**Crystals that contain cadmium: densities of states near the Fermi level**

Calculations with PBE in CP2K gave the densities of states near the Fermi level of 10 crystals that contain cadmium, which are collected in the table. Before these calculations, the structures were relaxed with PBEsol, which is not the method used here. The mean atomic mass requires no calculation of the kind described here. It is fixed by the formula.

| crystal | mean atomic mass (u) | DOS within 0.2 eV of the Fermi level (states/eV per atom) |
|---|---|---|
| In2Cd3Pt3 (Pmm2) | 144 | 0.33 |
| CdGeAs4P2 (P-6m2) | 68 | 0.42 |
| CdRh2Sn (Heusler) | 109 | 0.61 |
| Cd3Ag3AsP2 (P-6) | 89 | 0.31 |
| Li2Cd2PN (R3m) | 47 | 0.05 |
| Ga2Cd4AgIr (R3m) | 111 | 0.40 |
| InCd (Pmmn) | 114 | 0.42 |
| CdSnSb2 (R3m) | 119 | 0.21 |
| Al2Cd3Pt3 (Pmm2) | 122 | 0.31 |
| Cd3AsP (Pmm2) | 89 | 0.11 |

The highest density of states near the Fermi level in the table is that of CdRh2Sn, at 0.61 states/eV per atom, and the lowest is that of Li2Cd2PN, at 0.05 states/eV per atom. Within this set, the density of states near the Fermi level gives no clear indication of the mean atomic mass.